This page collects calculated elastic constant C12 and Poisson's ratio for 6 crystals that contain strontium. The calculations used MACE-MPA-0+D3(BJ) as implemented in MACE 0.3.16.

| crystal | C12 (GPa) | Poisson's ratio |
|---|---|---|
| SrCa2Se3 (P-3m1) | 28 | 0.236 |
| Sr2ZrHfO6 (P4/m) | 90 | 0.243 |
| Sr2HfTiO6 (P4/mmm) | 121 | 0.248 |
| Sr2Ta2O7 (Fd-3m) | 101 | 0.254 |
| Sr3Si6N2O12 (P-3) | 64 | 0.269 |
| SrMgFeH6 (F-43m) | 32 | 0.315 |

The Poisson's ratio and the elastic constant C12 show no clear relation in this table.